## Results for point defects in crystals that contain tin: change in volume per atom, maximum gap near the Fermi level and distance to the site's neighbours

For each of 13 point defects in crystals that contain tin, the table lists the change in volume per atom, maximum gap near the Fermi level and distance to the site's neighbours. These are computed values, obtained with PBE+D3(BJ) as implemented in VASP 6.6.1.

\begin{tabular}{lrrrrr}
\hline
crystal & crystal structure & defect & change in volume (\%) & max. gap near the Fermi level (eV) & mean distance to neighbours (Å) \\
\hline
GeSn4Se5S5 & P3m1 & 6.67\% Cl & 0.777 & 0.204 & 2.78 \\
SnSe2 & CdI2 type & I-doped, cell of 27 atoms & 2.020 & 0.236 & 3.04 \\
HfSn4Se3S7 & Cm & As-doped, cell of 30 atoms & -0.547 & 0.315 & 2.73 \\
Sn3Se5S & P3m1 & Cl-doped, cell of 36 atoms & 0.638 & 0.390 & 2.81 \\
SnC & zinc blende & N-doped, cell of 32 atoms & 0.159 & 0.430 & 2.21 \\
HfSn2S6 & C2/m & Br-doped, cell of 27 atoms & 2.300 & 0.470 & 2.87 \\
Sn2SeS3 & P3m1 & Te-doped, cell of 24 atoms & 2.545 & 0.512 & 2.87 \\
SnPbO2 & P4/nmm & 12.5\% N, +1.6\% biaxial strain in the (001) plane & -0.898 & 0.570 & 2.29 \\
HfSnS4 & P-3m1 & Ti-doped, cell of 24 atoms & -1.862 & 0.580 & 2.46 \\
SnP2O6 & R3 & 12.5\% Si & -0.627 & 0.819 & 1.61 \\
Sn3SeS5 & P3m1 & I-doped, cell of 36 atoms & 1.896 & 0.840 & 3.03 \\
SnS2 & Fd-3m & 12.5\% Al & -2.851 & 0.883 & 2.44 \\
PtSn3Se2S6 & Cm & I-doped, cell of 24 atoms & 3.152 & 0.902 & 2.95 \\
\hline
\end{tabular}

The largest maximum gap near the Fermi level in the table belongs to I-doped PtSn3Se2S6, at 0.902 eV. The smallest belongs to GeSn4Se5S5 with 6.67% Cl, at 0.204 eV. Sorting the crystals by maximum gap near the Fermi level does not bring the change in volume per atom into any recognisable order.